## Computed lattice parameter c and density of states near the Fermi level of crystals of space group Pmn2_1 that contain ruthenium

Below are the lattice parameter c and density of states near the Fermi level of 9 crystals of space group Pmn2_1 that contain ruthenium. All values were calculated at the PBEsol level with VASP 6.6.1.

| crystal | c (Å) | DOS within 0.2 eV of the Fermi level (states/eV per atom) |
|---|---|---|
| PtRu | 4.7092 | 1.193 |
| ZrRuSi2 | 5.1036 | 0.514 |
| AlCuRu2 | 5.2937 | 0.935 |
| RuWP2 | 6.2188 | 0.597 |
| Ru2AsP | 6.2407 | 0.584 |
| AuRuGe2 | 6.2843 | 0.330 |
| Ru2SiGe | 6.3701 | 0.704 |
| IrRuSiGe | 6.4470 | 0.313 |
| IrRuGe2 | 6.5450 | 0.356 |

Crystals with a higher density of states near the Fermi level tend to have a smaller lattice parameter c, although the trend is not strict. This does not hold for Ru2SiGe and ZrRuSi2. Although the density of states near the Fermi level of Ru2SiGe is higher (0.704 states/eV per atom compared with 0.514 states/eV per atom), its lattice parameter c is larger (6.3701 Å compared with 5.1036 Å). A mean density of states near the Fermi level of 0.426 states/eV per atom is found for the 4 crystals that contain germanium, compared with 0.765 states/eV per atom for the remainder.